## Computed values for crystals of two elements: density, Young's modulus and volume per atom

Calculated with optB88-vdW in CP2K 2026.2, the density, Young's modulus and volume per atom of 11 crystals of two elements are set out below. The column of mean atomic mass follows directly from each formula rather than from the calculations.

```
crystal    structure  density (g/cm³)  Young's modulus (GPa)  mean atomic mass (u)  volume per atom (Å³)
GaP         P6_3/mmc              3.3                   49.1                 50.35                  25.3
SiGe            Pmm2              3.8                  133.3                 50.36                  22.1
GeS             Pnma              3.9                   50.5                 52.34                  22.1
WO3           P4/nmm              6.9                  241.4                 57.96                  14.0
MoP          WC type              7.2                  330.8                 63.46                  14.7
AlAg3     Cu3Au type              8.4                   69.1                 87.65                  17.4
Te2S            Fmmm              5.1                   47.3                 95.75                  31.1
TaC      zinc blende             11.4                  230.1                 96.48                  14.0
WP           WC type             12.1                  350.4                107.41                  14.8
AuCl        P4_2/ncm              7.7                   18.4                116.21                  25.1
PbSe       rock salt              7.7                   67.4                143.09                  31.0
```

There is a general tendency for a larger volume per atom to be accompanied by a lower Young's modulus. WP is an exception: its volume per atom is larger than that of TaC (14.8 Å³ against 14.0 Å³), yet its Young's modulus is higher (350.4 GPa against 230.1 GPa). Of the crystals listed, WP has the highest Young's modulus (350.4 GPa) and AuCl the lowest Young's modulus (18.4 GPa). The 3 crystals that contain phosphorus have a mean Young's modulus of 243.4 GPa, against 107.2 GPa for the rest.